# Calculated formation energy and density of states near the Fermi level of crystals of space group P4mm

For 10 crystals of space group P4mm, the formation energy and density of states near the Fermi level were calculated with r2SCAN using the unnamed code, and the values are given below.

```
crystal	formation energy (eV/atom)	DOS within 0.2 eV of the Fermi level (states/eV per atom)
Hf3TiC2N2	-1.5271	0.23
Ti2HgN2	-0.9587	0.46
TiAlPt2	-0.9268	0.44
Nb2V2SiGe	-0.6020	0.50
TaVSi2As2	-0.4977	0.23
NbPtIrRu	-0.2343	0.66
Ti2HgC2	-0.0893	0.26
FeNi4Pd2Pt	-0.0710	0.94
Cu2PtRh	-0.0211	1.12
TiAgRuW	0.0372	0.51
```

The lowest formation energy was calculated for Hf3TiC2N2 and the highest for TiAgRuW, with values of −1.5271 eV/atom and 0.0372 eV/atom respectively. A tendency is seen for the formation energy to rise with the density of states near the Fermi level: a higher density of states near the Fermi level mostly goes with a higher formation energy. One exception is given by Ti2HgN2, whose density of states near the Fermi level (0.46 states/eV per atom) is higher than that of TaVSi2As2 (0.23 states/eV per atom) while its formation energy (−0.9587 eV/atom) is lower than that of TaVSi2As2 (−0.4977 eV/atom).

It should be kept in mind that the possibility of making all of these crystals is not shown by such calculations. Some of them exist only on paper.